Calculated band gap, density and lattice parameter a of crystals with the rock-salt structure

What follows is a table of 9 crystals with the rock-salt structure with their band gap, density and lattice parameter a, each value calculated with r2SCAN+rVV10 in the unnamed plane-wave code.

```
crystal  band gap (eV)  density (g/cm³)  a (Å)
HgTe              0.00              9.9  6.048
PbSe              0.56              8.2  6.140
BiI               0.00              7.5  6.666
InF               0.97              5.5  5.439
SrO               3.75              5.1  5.141
CsF               6.09              4.8  5.949
GeS               0.00              4.5  5.371
MgO               5.71              3.6  4.195
CaO               4.16              3.4  4.780
```

The lattice parameter a ranges from 4.195 Å for MgO up to 6.666 Å for BiI. The density and the lattice parameter a broadly go together here, so that a higher density usually comes with a larger lattice parameter a. HgTe and BiI go against the trend. With a density of 9.9 g/cm³, HgTe lies above BiI at 7.5 g/cm³, while its lattice parameter a is smaller, at 6.048 Å against 6.666 Å.